## Elastic constant C13, Young's modulus and elastic constant C11 of crystals of space group R3m

The table lists the elastic constant C13, Young's modulus and elastic constant C11 of 10 crystals of space group R3m, as calculated with PBE+D3(BJ) in Quantum ESPRESSO 7.5.

| crystal | C13 (GPa) | Young's modulus (GPa) | C11 (GPa) |
|---|---|---|---|
| AlGaO3 | 79.6 | 122 | 286 |
| AlBPN | 56.9 | 293 | 381 |
| GaBP2 | 47.5 | 195 | 209 |
| BiSbTe2Se | 27.6 | 63 | 84 |
| Sb2TeSeS | 26.9 | 66 | 93 |
| In2SeS | 14.4 | 40 | 69 |
| In2TeSe | 12.9 | 36 | 57 |
| GaInSeS | 12.4 | 47 | 84 |
| Al2SeS | 9.5 | 49 | 103 |
| Al2TeSe | 9.5 | 44 | 82 |

A mean elastic constant C13 of 16.2 GPa is found for the 7 crystals that contain selenium. The others average 61.3 GPa. As a rule, crystals whose Young's modulus is higher also have a higher elastic constant C13. The tendency is not followed by Al2SeS and In2SeS. Although the Young's modulus of Al2SeS is higher (49 GPa against 40 GPa), its elastic constant C13 is lower than that of In2SeS (9.5 GPa against 14.4 GPa). A similar exception is presented by Al2TeSe in comparison with In2TeSe. Although a higher Young's modulus is computed for Al2TeSe (44 GPa, against 36 GPa for In2TeSe), an elastic constant C13 of 9.5 GPa is obtained, which is lower than the value of 12.9 GPa for In2TeSe.